# Crystals that contain selenium, mean nearest-neighbour distance, density and formation energy

This table holds calculated mean nearest-neighbour distance, density and formation energy for 9 crystals that contain selenium. The method was PBEsol, and the program was VASP 6.6.1. Unlike the other columns, mean atomic mass is taken from the formula, not calculated.

| crystal | structure | mean nearest-neighbour distance (Å) | density (g/cm³) | mean atomic mass (u) | formation energy (eV/atom) |
|---|---|---|---|---|---|
| Hg5Te4Se | I-4 | 2.75 | 7.915 | 159 | -0.154 |
| Zn2Hg3Te4Se | R3m | 2.68 | 7.136 | 132 | -0.232 |
| TiAg4Se4 | I-42m | 2.52 | 6.153 | 88 | -0.380 |
| Zn5HgTeSe5 | P3m1 | 2.47 | 5.960 | 87 | -0.511 |
| AlAuSe2 | R3m | 2.44 | 6.377 | 95 | -0.327 |
| CuAsSe2 | R3m | 2.40 | 5.331 | 74 | 0.007 |
| ZnCu2SnTeSe2S | P1 | 2.36 | 5.664 | 79 | -0.339 |
| AlSbSe2O2 | Cmmm | 2.13 | 5.545 | 56 | -1.003 |
| SnSeO4 | Cmmm | 2.05 | 6.026 | 44 | -1.090 |

Density ranges from 5.331 g/cm³ for CuAsSe2 to 7.915 g/cm³ for Hg5Te4Se. Broadly, density rises with mean atomic mass.

An exception is CuAsSe2. Its mean atomic mass, 74 u, is higher than that of SnSeO4, 44 u, but its density, 5.331 g/cm³, is lower than the 6.026 g/cm³ of SnSeO4. The volume per atom of CuAsSe2, 23.08 Å³, exceeds that of SnSeO4, 12.02 Å³, enough to make CuAsSe2 the less dense of the two although its atoms are heavier. The density averages 7.004 g/cm³ among the 3 crystals that contain mercury and 5.849 g/cm³ among the rest.